For 13 crystals that contain indium, the Poisson's ratio, lattice thermal conductivity at 300 K and bulk modulus were calculated with PET-OMat-S in UPET 0.3.1. The results are listed in the table below.

```
crystal     structure  Poisson's ratio  lattice thermal conductivity at 300 K (W/(m K))  bulk modulus (GPa)
ScInN2            R3m           0.3337                                            62.19               127.1
In2BP3          I-4m2           0.2924                                             9.90                79.0
AlIn2AsP2       I-4m2           0.2744                                            17.62                62.0
Ga2InN3          Imm2           0.2578                                            70.88               147.0
Al2InAsP2       I-4m2           0.2672                                            27.14                69.5
In2Se2S          Imm2           0.2324                                             2.44                18.8
GaInP2           P3m1           0.2608                                            40.20                65.5
AlIn2As2P          Cm           0.2685                                            16.89                57.0
Al2In3P5          R3m           0.2739                                            26.70                67.1
Al2InAs3         P3m1           0.2631                                            19.56                59.4
In6Sb5P          Pmm2           0.2842                                             6.67                39.5
AlIn2BiAs2         Cm           0.2937                                             4.22                45.0
InN          wurtzite           0.2978                                           110.93               119.0
```

- The lattice thermal conductivity at 300 K is highest for InN (110.93 W/(m K)) and lowest for In2Se2S (2.44 W/(m K)).
- With some exceptions, the crystals with higher bulk moduli are also those with higher lattice thermal conductivities at 300 K.
- In2BP3 and GaInP2 run against this tendency. Although the bulk modulus of In2BP3 is higher, 79.0 GPa as against 65.5 GPa, its lattice thermal conductivity at 300 K (9.90 W/(m K)) is lower than that of GaInP2 (40.20 W/(m K)).
- Among the 3 crystals that contain nitrogen, the lattice thermal conductivity at 300 K averages 81.33 W/(m K), and among the others it averages 17.13 W/(m K).